# Crystals of space group P-3m1 and their density and mean nearest-neighbour distance

Using the chgnet package at the CHGNet 0.3.0 level, we obtain the density and mean nearest-neighbour distance for 15 crystals of space group P-3m1. The table below summarizes them. We derive the mean atomic mass from the formula alone, not from the calculations.

| crystal | density (g/cm³) | mean nearest-neighbour distance (Å) | mean atomic mass (u) |
|---|---|---|---|
| Y2SeO2 | 5.384 | 2.43 | 57.76 |
| AlIn2P3 | 4.864 | 2.66 | 58.26 |
| La2SO2 | 5.711 | 2.55 | 68.38 |
| Ce2ZrO6 | 6.713 | 2.27 | 51.94 |
| Co2PdSi6 | 5.255 | 2.30 | 43.64 |
| CaBe2As2 | 3.891 | 2.42 | 41.59 |
| Zr2HfN3 | 9.239 | 2.28 | 67.16 |
| CaZn2Sb2 | 5.252 | 2.82 | 82.87 |
| Pb6SeS5 | 7.420 | 3.01 | 123.54 |
| Fe2Si | 7.148 | 2.37 | 46.59 |
| Lu2SeO2 | 9.302 | 2.37 | 92.18 |
| Rb2SnF6 | 4.021 | 2.23 | 44.85 |
| IrRu4 | 14.077 | 2.66 | 119.30 |
| Y2Se3 | 5.168 | 2.84 | 82.95 |
| Fe2Ni | 8.208 | 2.46 | 56.79 |

A higher mean atomic mass tends to go with a larger mean nearest-neighbour distance in this table. Compare Lu2SeO2 with AlIn2P3. The mean atomic mass of Lu2SeO2 is higher (92.18 u against 58.26 u), while its mean nearest-neighbour distance is smaller (2.37 Å against 2.66 Å). A comparison of Ce2ZrO6 with CaBe2As2 gives one more exception. The mean atomic mass is higher for Ce2ZrO6 (51.94 u) than for CaBe2As2 (41.59 u), but the mean nearest-neighbour distance is smaller for Ce2ZrO6 (2.27 Å) than for CaBe2As2 (2.42 Å). Pb6SeS5 shows the largest mean nearest-neighbour distance in the table (3.01 Å), while Rb2SnF6 shows the smallest (2.23 Å).